This table contains 10 crystals of space group Cmcm. Their band gap, density and volume per atom were computed with SCAN in VASP. The column of mean atomic mass is taken from the formulae and does not depend on the calculations.

```
crystal,band gap (eV),mean atomic mass (u),density (g/cm³),volume per atom (Å³)
LiNbO3,3.6,30,3.48,14.11
MgSiO3,6.0,20,4.14,8.06
CsLuCdS3,3.2,86,5.14,27.80
InI,1.6,121,5.28,38.02
MgGeO3,3.5,29,5.29,9.10
CsLuCdSe3,2.6,110,5.88,30.94
TlCl,2.8,120,6.56,30.34
NiC,0.0,35,7.28,8.06
NiB,0.0,35,7.36,7.85
HfSi2,0.0,78,8.14,15.95
```

A higher mean atomic mass is in general accompanied by a larger volume per atom. An exception is formed by NiB and MgGeO3: NiB has the higher mean atomic mass (35 u against 29 u), yet its volume per atom is smaller (7.85 Å³ against 9.10 Å³). Averaged over the 3 crystals that contain oxygen, the volume per atom is 10.42 Å³, compared with 22.71 Å³ for the rest of the table. The volume per atom ranges from 7.85 Å³ for NiB to 38.02 Å³ for InI.